Calculations with GFN1-xTB, run in tblite 0.8.0, provide the density and mean nearest-neighbour distance of the 8 crystals of space group I-42m below. The formula of each crystal fixes its mean atomic mass, so this column is not a calculated result.

| crystal | density (g/cm³) | mean nearest-neighbour distance (Å) | mean atomic mass (u) |
|---|---|---|---|
| InB3P4 | 3.708 | 2.0914 | 34 |
| In4AsP3 | 4.837 | 2.5884 | 78 |
| In4SbAs3 | 5.638 | 2.6603 | 101 |
| In4As3P | 5.365 | 2.6002 | 89 |
| Al4As3N | 3.863 | 2.1526 | 43 |
| In8As7P | 5.484 | 2.6168 | 92 |
| Ge7Sn | 5.184 | 2.5076 | 78 |
| Ga4As3N | 5.215 | 2.2579 | 65 |

The mean nearest-neighbour distance ranges from 2.0914 Å for InB3P4 to 2.6603 Å for In4SbAs3. In most pairs of crystals, the one with the higher mean atomic mass also has the larger mean nearest-neighbour distance.